## Calculated band gaps of crystals that contain selenium

This table covers 6 crystals that contain selenium. Their band gaps were obtained from calculations with SCAN in VASP. The calculations start from structures that had already been relaxed with PBE. Mean atomic masses in the table follow from the formulas and are not outputs of the calculations.

```json
[
  {"crystal": "LaFeSe3 (cubic perovskite)", "mean atomic mass (u)": 86.3, "band gap (eV)": 0.00},
  {"crystal": "Pb3Se2S (P-3m1)", "mean atomic mass (u)": 135.3, "band gap (eV)": 0.64},
  {"crystal": "MnPtSe2 (P-3m1)", "mean atomic mass (u)": 102.0, "band gap (eV)": 0.00},
  {"crystal": "Hg6TeSe2S3 (P3m1)", "mean atomic mass (u)": 132.1, "band gap (eV)": 0.00},
  {"crystal": "Sn2SeS (Pmn2_1)", "mean atomic mass (u)": 87.1, "band gap (eV)": 0.86},
  {"crystal": "Na2Bi2Te3Se (Imm2)", "mean atomic mass (u)": 115.7, "band gap (eV)": 0.40}
]
```

Averaged over the 3 crystals that contain sulfur, the band gap is 0.50 eV, compared with 0.13 eV for the remaining entries. The mean atomic mass does not follow the band gap in any evident manner here.